**Crystals that contain oxygen compared by band gaps**

Calculations with TASK in VASP give the band gaps shown here. The set holds 10 crystals that contain oxygen. The structures were relaxed beforehand with r2SCAN, a different method. Unlike the other values, the mean atomic mass is not computed. It is read off the formula.

```
crystal,band gap (eV),mean atomic mass (u)
Ba2TaGaO6 (Fm-3m),5.024,62.13
ZnO (wurtzite),2.114,40.69
HfO2 (Pca2_1),5.780,70.16
BaAl2SnO6 (P4/mmm),0.169,40.60
ZrZnO3 (R-3),5.200,40.92
ZnO2 (Pa-3),3.479,32.46
ZrSnO4 (Pc),4.625,45.66
V2GaInO8 (P-1),2.489,34.53
HfO2 (P2_1/c),5.444,70.16
V2GaBiO8 (P-1),2.456,42.38
```

HfO2 (Pca2_1) has the largest band gap in the table, at 5.780 eV. BaAl2SnO6 has the smallest band gap, at 0.169 eV. There is a tendency here. Crystals with a higher mean atomic mass mostly show a larger band gap too. One exception is ZnO compared with ZnO2. The mean atomic mass of ZnO is higher (40.69 u against 32.46 u). Its band gap, 2.114 eV, is still smaller than the 3.479 eV of ZnO2. A similar mean atomic mass does not mean a similar band gap. BaAl2SnO6 and ZrZnO3 show this: 40.60 u and 40.92 u, but 0.169 eV and 5.200 eV.